# Gap between filled and empty levels and maximum atomic spin moment of point defects in crystals that contain oxygen

This table covers 8 point defects in crystals that contain oxygen. For each one it gives the gap between filled and empty levels and maximum atomic spin moment. We calculated these with LDA, using CP2K 2026.2. The relaxation of the structures was done beforehand, with PBE+D3(BJ).

| crystal | crystal structure | defect | gap between filled and empty levels (eV) | max. spin moment of an atom (μB) |
|---|---|---|---|---|
| CdH2O2 | P-3m1 | 25% Ag | 0.00 | 0.420 |
| NaBH8O7 | P-1 | H vacancy (site 2 of 8), cell of 33 atoms | 0.52 | 0.573 |
| NiO2 | P-3m1 | Ni vacancy, −0.5% biaxial strain in the (0001) plane, cell of 26 atoms | 0.04 | 0.595 |
| CrO3 | Ama2 | 12.5% V | 0.39 | 0.675 |
| HgO | Pnma | N-doped, cell of 32 atoms | 0.43 | 0.798 |
| V2O5 | Pmmn | 10% N | 0.00 | 0.819 |
| Ge2CO2 | I-4m2 | N-doped, −0.5% biaxial strain in the (001) plane, cell of 25 atoms | 0.78 | 0.867 |
| AlInO3 | R3m | 16.7% N | 0.00 | 0.892 |

There is no clear trend between maximum atomic spin moment and gap between filled and empty levels in this set of crystals. Of all the crystals, AlInO3 with 16.7% N has the largest maximum atomic spin moment (0.892 μB). CdH2O2 with 25% Ag has the smallest maximum atomic spin moment (0.420 μB).